## A table of band gap, mean nearest-neighbour distance and ionisation energy for films with (110) faces

The band gap, mean nearest-neighbour distance and ionisation energy of 9 films with (110) faces were calculated with PBE in CP2K, and the results are collected in the following table.

| crystal | crystal structure | film | band gap (eV) | mean nearest-neighbour distance (Å) | ionisation energy (eV) |
|---|---|---|---|---|---|
| TiO2(110) | I4_1/amd | 9.3 Å | 2.18 | 1.8749 | 6.7 |
| ZnO(110) | zinc blende | 8.2 Å | 1.25 | 1.9474 | 6.0 |
| HfO2(110) | P4_2/mnm | 13.8 Å | 3.83 | 2.0032 | 7.4 |
| BAs(110) | zinc blende | 13.5 Å | 0.46 | 2.0635 | 5.0 |
| SrCa2F6(110) | – | 10 Å, F at the surface | 6.52 | 2.4012 | 7.9 |
| In2SbAs(110) | – | 9 Å, As at the surface | 0.59 | 2.7506 | 4.6 |
| Cs2PbCl6(110) | Fm-3m | 7.7 Å | 1.44 | 2.8046 | 7.2 |
| HgTe(110) | – | 14 Å, Te at the surface | 0.31 | 2.8391 | 4.6 |
| Cs2PtI2Br4(110) | – | 8 Å, I at the surface | 0.89 | 2.8475 | 5.6 |

Broadly speaking, the crystals with a higher ionisation energy are also those with a larger band gap, though the link is a tendency rather than a rule. A case that runs against it is BAs(110), whose ionisation energy of 5.0 eV exceeds the 4.6 eV of In2SbAs(110), while its band gap of 0.46 eV is smaller than the value for In2SbAs(110), 0.59 eV.